# Point defects in crystals that contain manganese: maximum atomic spin moment and density of states near the Fermi level

The maximum atomic spin moment and density of states near the Fermi level given here for 17 point defects in crystals that contain manganese are computed values. They come from r2SCAN calculations carried out with the unnamed plane-wave code.

| crystal | crystal structure | defect | max. spin moment of an atom (μB) | DOS within 0.4 eV of the Fermi level (states/eV per atom) |
|---|---|---|---|---|
| MnAlGe | P4/nmm | Ni-doped, cell of 24 atoms | 2.614 | 0.4 |
| MnGa4 | Im-3m | Fe-doped, cell of 30 atoms | 2.791 | 0.3 |
| Mn2P | P-62m | 16.7% B | 3.156 | 0.5 |
| MnGaCo2 | Heusler | Si-doped, cell of 32 atoms | 3.162 | 0.7 |
| MnB2 | P6/mmm | Zn-doped, cell of 24 atoms | 3.338 | 0.2 |
| MnCo2Sn | Heusler | 25% Ga | 3.561 | 0.6 |
| MnNiP | P-62m | S-doped, cell of 27 atoms | 3.576 | 0.5 |
| MnZnNi6 | P4/mmm | Ni vacancy (site 2 of 2), cell of 31 atoms | 3.674 | 0.7 |
| Mn2CoNi9 | P4/mmm | Mo-doped, cell of 48 atoms | 3.712 | 0.8 |
| MnNi | CsCl type | Zn-doped, cell of 32 atoms | 3.862 | 0.5 |
| MnPt8 | I4/mmm | Mn-on-Pt antisite (next to 2 Mn and 10 Pt), cell of 27 atoms | 4.149 | 0.9 |
| MnPt7 | Fm-3m | O interstitial, cell of 33 atoms | 4.204 | 0.9 |
| Sc2MnPt9 | P4/mmm | H interstitial, cell of 25 atoms | 4.205 | 0.6 |
| MnPd2 | Pnma | Pd vacancy (site 1 of 2), cell of 23 atoms | 4.209 | 0.3 |
| MnPd5Si | P4/mmm | Mn-on-Si antisite, cell of 28 atoms | 4.252 | 0.5 |
| MnPt5P | P4/mmm | N interstitial, cell of 29 atoms | 4.271 | 0.4 |
| MnPd | CsCl type | Co-doped, cell of 32 atoms | 4.281 | 0.5 |

Maximum atomic spin moment and density of states near the Fermi level show no clear relation in this table. The 3 crystals that contain palladium have a mean maximum atomic spin moment of 4.247 μB. For the others, the mean is 3.591 μB.